All values in the table are calculated results: the minimum optical phonon frequency, density, elastic constant C33 and shear modulus of 14 crystals of four elements, obtained with r2SCAN in the unnamed code.

```
crystal             min. optical phonon at Γ (cm⁻¹)  density (g/cm³)  C33 (GPa)  shear modulus (GPa)
Al5GaP3N3 (P3m1)                              66.42            3.140      251.2                 67.9
Li2ScInO4 (I-4m2)                            133.66            4.684       94.2                 67.9
ScGaCu2O4 (P-3m1)                             52.46            5.376      450.4                 54.2
Ti2VCN2 (I4/mmm)                             227.35            5.536      542.6                205.2
MgGaInO4 (R3m)                               104.03            5.577      253.1                 67.0
Nb4Si2CN (P-3m1)                             114.99            6.818      339.3                101.3
MgZnHgO3 (P3m1)                               23.49            6.987      240.1                 25.0
ZrTi2TaN4 (P4mm)                             125.18            8.384      563.3                167.3
TaNb2VC4 (I-4m2)                             163.36            9.015      670.8                215.9
WMoSi2Ge2 (P4mm)                             138.80            9.376      462.6                177.4
HfPdRuSi2 (I-4m2)                             91.58            9.605      352.5                 90.6
Hf3Al2WC2 (P3m1)                              58.47           10.663      298.9                121.4
Hf2TaNbC4 (P4/mmm)                           117.33           11.973      629.4                216.5
ZrHf2TaN4 (I-4m2)                             86.49           12.437      636.1                158.3
```

In general, the minimum optical phonon frequency and the shear modulus go up together, although not in every case. One case that goes against this is Li2ScInO4 compared with ZrHf2TaN4. With a minimum optical phonon frequency of 133.66 cm⁻¹ against 86.49 cm⁻¹, Li2ScInO4 has the higher minimum optical phonon frequency, but its shear modulus of 67.9 GPa is lower than the 158.3 GPa of ZrHf2TaN4. MgGaInO4 compared with Hf3Al2WC2 does not follow the tendency either. With 104.03 cm⁻¹ against 58.47 cm⁻¹, MgGaInO4 has the higher minimum optical phonon frequency, yet MgGaInO4 has a shear modulus of 67.0 GPa, which is lower than the 121.4 GPa we got for Hf3Al2WC2. We split the table into the 5 crystals that contain carbon and the others. The mean minimum optical phonon frequency is 136.30 cm⁻¹ for the first group and 91.35 cm⁻¹ for the second. Of all the crystals in the table, Ti2VCN2 has the highest minimum optical phonon frequency (227.35 cm⁻¹) and MgZnHgO3 the lowest (23.49 cm⁻¹).